We compute the density of states near the Fermi level and mean nearest-neighbour distance of 9 crystals of space group P3m1 that contain copper with PBE, using SIESTA, and collect the results in the table below. The mean atomic mass does not come from the calculations but follows directly from the formula.

| crystal | DOS within 0.2 eV of the Fermi level (states/eV per atom) | mean atomic mass (u) | mean nearest-neighbour distance (Å) |
|---|---|---|---|
| CuAuSnBi | 0.44 | 147.05 | 2.74 |
| SrMgCuBi2 | 0.46 | 118.69 | 2.96 |
| SrMgCuSb2 | 0.47 | 83.80 | 2.89 |
| SrMgCuAs2 | 0.48 | 65.06 | 2.70 |
| SrMgCuP2 | 0.49 | 47.48 | 2.61 |
| Al4Ni3Cu2Ir | 0.53 | 60.33 | 2.43 |
| AlNiCu | 0.57 | 49.74 | 2.50 |
| CdCu3Se2S2 | 0.76 | 65.64 | 2.34 |
| AlCoCu | 0.86 | 49.82 | 2.51 |

Of all entries, SrMgCuBi2 shows the largest mean nearest-neighbour distance, at 2.96 Å, while CdCu3Se2S2 shows the smallest mean nearest-neighbour distance, at 2.34 Å. A larger mean nearest-neighbour distance mostly goes with a lower density of states near the Fermi level in this set. AlCoCu and Al4Ni3Cu2Ir illustrate a departure: the mean nearest-neighbour distance is 2.51 Å for AlCoCu and 2.43 Å for Al4Ni3Cu2Ir, but the density of states near the Fermi level of AlCoCu (0.86 states/eV per atom) is higher than that of Al4Ni3Cu2Ir (0.53 states/eV per atom). The density of states near the Fermi level separates AlNiCu (0.57 states/eV per atom) from AlCoCu (0.86 states/eV per atom), even though their mean nearest-neighbour distance nearly matches (2.50 Å and 2.51 Å).